On the substitution energy and change in volume per atom of cadmium-doped crystals that contain aluminium

The substitution energy and change in volume per atom of 15 cadmium-doped crystals that contain aluminium were calculated with MACE-MPA-0 by means of MACE. The values are reported in the table below.

| crystal | crystal structure | defect | substitution energy (eV) | change in volume (%) |
|---|---|---|---|---|
| Mg2Al5 | I4/mmm | Cd-doped, cell of 35 atoms | 0.18 | 0.14 |
| NbAlWC | P6_3mc | Cd-doped, cell of 32 atoms | 1.15 | 1.23 |
| TiNbAl6 | P4/mmm | Cd-doped, cell of 32 atoms | 1.68 | 1.82 |
| AlIr | CsCl type | Cd-doped, cell of 32 atoms | 2.72 | 1.48 |
| AlNi | CsCl type | Cd-doped, cell of 32 atoms | 2.84 | 2.94 |
| MgAlB4 | Immm | Cd-doped, cell of 24 atoms | 2.46 | 4.04 |
| Sc2Al2InN5 | R-3m | Cd-doped, cell of 40 atoms | 4.43 | 2.76 |
| Al4Bi2O9 | Pbam | Cd-doped, cell of 30 atoms | 1.86 | -0.77 |
| Al2GaInSb4 | Cm | Cd-doped, cell of 32 atoms | 0.19 | 0.09 |
| AlIn3O6 | R3 | Cd-doped, cell of 40 atoms | 1.63 | 0.48 |
| AlFe3 | Fm-3m | Cd-doped, cell of 32 atoms | 2.28 | 2.01 |
| ZrAl2 | P6_3/mmc | Cd-doped, cell of 36 atoms | 0.93 | 0.87 |
| AlGa | Aem2 | Cd-doped, cell of 32 atoms | 0.36 | 0.86 |
| Al6CoCu2Ag | P3m1 | Cd-doped, cell of 30 atoms | 1.68 | 3.22 |
| Sc2AlIn2N5 | R3m | Cd-doped, cell of 40 atoms | 3.65 | 2.42 |

The substitution energy ranges from 0.18 eV for Cd-doped Mg2Al5 to 4.43 eV for Cd-doped Sc2Al2InN5. The change in volume per atom tends to be larger where the substitution energy is higher. Comparison of Cd-doped Al4Bi2O9 with Cd-doped ZrAl2 shows a departure from this pattern. The substitution energy of Cd-doped Al4Bi2O9 is higher (1.86 eV compared with 0.93 eV), whereas its change in volume per atom is smaller (-0.77 % compared with 0.87 %). The defects are neutral, and their energies refer to atoms exchanged with the pure elements.